Crystals with the rock-salt structure: mean nearest-neighbour distance and density

We calculated mean nearest-neighbour distance and density for 16 crystals with the rock-salt structure with PET-OMAD-S, running UPET 0.3.1. The values follow. Mean atomic mass needs no calculation and is derived from the formula.

| crystal | mean nearest-neighbour distance (Å) | density (g/cm³) | mean atomic mass (u) |
|---|---|---|---|
| LuTe | 3.01 | 9.256 | 151 |
| TlF | 2.76 | 8.822 | 112 |
| ZrSb | 2.89 | 7.346 | 106 |
| BN | 1.74 | 3.903 | 12 |
| CdSb | 2.96 | 7.494 | 117 |
| GeS | 2.67 | 4.566 | 52 |
| GeSb | 2.86 | 6.864 | 97 |
| TaC | 2.22 | 14.642 | 96 |
| GeTe | 2.95 | 6.480 | 100 |
| BiSb | 3.15 | 8.790 | 165 |
| HgSe | 2.83 | 10.209 | 140 |
| SnSe | 2.97 | 6.245 | 99 |
| ScC | 2.32 | 3.807 | 28 |
| CuBr | 2.63 | 6.536 | 72 |
| NiS | 2.32 | 6.002 | 45 |
| NbSi | 2.55 | 6.062 | 60 |

Mean nearest-neighbour distance ranges from 1.74 Å for BN to 3.15 Å for BiSb. As a rule, though not in every case, the crystals with a higher mean atomic mass also have a larger mean nearest-neighbour distance. HgSe and SnSe go against this tendency. The mean atomic mass of HgSe is 140 u and that of SnSe is 99 u, but the mean nearest-neighbour distance of HgSe, 2.83 Å, is smaller than that of SnSe, 2.97 Å. For GeSb and TaC the mean atomic masses are nearly equal, 97 u and 96 u, while the mean nearest-neighbour distances differ clearly, 2.86 Å and 2.22 Å.